# Calculated density, formation energy and volume per atom for crystals that contain zirconium

For 10 crystals that contain zirconium, density, formation energy and volume per atom were calculated with MACE-MPA-0 using MACE. The results are listed below. The mean atomic mass column is derived from the formula and was not calculated.

| crystal | structure | density (g/cm³) | formation energy (eV/atom) | mean atomic mass (u) | volume per atom (Å³) |
|---|---|---|---|---|---|
| Zr2TiSiO8 | Cmm2 | 4.785 | −3.14 | 32.2 | 11.175 |
| Zr3Si3N8 | R3 | 4.677 | −1.06 | 33.6 | 11.919 |
| ZrAlAg2BO6 | R3m | 5.032 | −2.07 | 40.1 | 13.223 |
| Zr2HfO6 | Immm | 7.492 | −3.52 | 50.8 | 11.253 |
| Ba4Zr3TiO12 | P4/mmm | 5.931 | −3.33 | 53.1 | 14.879 |
| BaSrZrHfO6 | Pmmm | 6.622 | −3.44 | 59.1 | 14.812 |
| ZrTaSiC | R3m | 8.627 | −0.57 | 78.1 | 15.025 |
| ZrHfTi2Se8 | P422 | 5.984 | −0.93 | 83.1 | 23.061 |
| ZrRh | CsCl type | 8.939 | −0.76 | 97.1 | 18.031 |
| ZrHfZn2 | P4mm | 8.955 | −0.16 | 100.1 | 18.565 |

Crystals with a larger volume per atom mostly have a higher formation energy as well. Ba4Zr3TiO12 and Zr3Si3N8 do not fit this pattern. Volume per atom is larger for Ba4Zr3TiO12 (14.879 Å³ against 11.919 Å³), while its formation energy is lower (−3.33 eV/atom against −1.06 eV/atom). Mean formation energy is −3.10 eV/atom for the 5 crystals that contain oxygen and −0.70 eV/atom for the rest.